# Computed net spin moment per atom and formation energy of selected crystals that contain palladium

The net spin moment per atom and formation energy in this table were calculated for 11 crystals that contain palladium with PBEsol. The calculations were run in Quantum ESPRESSO. The column for mean atomic mass needs no calculation, since it follows from the chemical formula.

<table>
<tr><th>crystal</th><th>mean atomic mass (u)</th><th>net moment per atom (μB)</th><th>formation energy (eV/atom)</th></tr>
<tr><td>Fe2Pd (P6_3/mmc)</td><td>73</td><td>1.98</td><td>0.1705</td></tr>
<tr><td>FeCoPdRh (Pmmm)</td><td>81</td><td>1.44</td><td>0.0244</td></tr>
<tr><td>Fe3Pd4Pt (P4/mmm)</td><td>99</td><td>1.37</td><td>-0.0874</td></tr>
<tr><td>Fe3Ni5PdPt3 (Pmmm)</td><td>96</td><td>1.16</td><td>-0.1117</td></tr>
<tr><td>Fe2PdRu (Pmmm)</td><td>80</td><td>1.11</td><td>0.1182</td></tr>
<tr><td>MnFeNi9Pd (Amm2)</td><td>62</td><td>1.00</td><td>-0.0388</td></tr>
<tr><td>CoNi12PdPt2 (Fmm2)</td><td>79</td><td>0.70</td><td>-0.0046</td></tr>
<tr><td>Ni3PdPt4 (P4mm)</td><td>133</td><td>0.44</td><td>-0.0332</td></tr>
<tr><td>Co2PdPt3Si3 (Amm2)</td><td>99</td><td>0.23</td><td>-0.4790</td></tr>
<tr><td>CoPdSi2 (Pmmn)</td><td>55</td><td>0.09</td><td>-0.4825</td></tr>
<tr><td>CoPd2IrGe2 (P4/nmm)</td><td>102</td><td>0.05</td><td>-0.2733</td></tr>
</table>

Among these crystals, Fe2Pd has the largest net spin moment per atom, at 1.98 μB, and CoPd2IrGe2 the smallest, at 0.05 μB. As a rule, though with some exceptions, the crystals with the larger net spin moments per atom also have the higher formation energies. For Fe3Pd4Pt (net spin moment per atom 1.37 μB, formation energy -0.0874 eV/atom) and CoNi12PdPt2 (net spin moment per atom 0.70 μB, formation energy -0.0046 eV/atom), the tendency fails: the larger net spin moment per atom belongs to Fe3Pd4Pt, yet its formation energy is lower. Among the 6 crystals that contain iron, the net spin moment per atom averages 1.34 μB, while the others average 0.30 μB. These results do not establish that every crystal listed can be made. Some of them are known only from calculations.